## Calculated volume per atom and band gap on the k-point mesh of crystals of space group Pmn2_1

Calculated values of the volume per atom and band gap on the k-point mesh are presented for 12 crystals of space group Pmn2_1. The calculations were carried out with VASP at the PBE+U level. Zero stands for any gap under 0.1 eV.

| crystal | volume per atom (Å³) | gap on the k-point mesh (eV) |
|---|---|---|
| Co3SiO5 | 11.0 | 1.94 |
| Gd2Ni7P4 | 13.5 | 0.00 |
| Cr2TlO5 | 17.3 | 0.68 |
| CaTbMn2O6 | 11.2 | 0.00 |
| KNa4CrO4 | 15.4 | 0.85 |
| Na2MnSnO4 | 15.8 | 1.08 |
| EuBe2Si2O7 | 11.1 | 3.17 |
| Eu2Si5N8 | 12.4 | 2.05 |
| PrGdNi7P4 | 13.8 | 0.00 |
| SrPrMn2O6 | 11.9 | 0.00 |
| SrHoMn2O6 | 11.6 | 0.00 |
| CaPrMn2O6 | 11.6 | 0.00 |

Across the table, the volume per atom spans from 11.0 Å³ in Co3SiO5 up to 17.3 Å³ in Cr2TlO5. Comparison of the volume per atom with the band gap on the k-point mesh reveals no consistent trend across these crystals. Co3SiO5 and CaTbMn2O6 have nearly the same volume per atom (11.0 Å³ and 11.2 Å³) but clearly different values of the band gap on the k-point mesh (1.94 eV and 0.00 eV).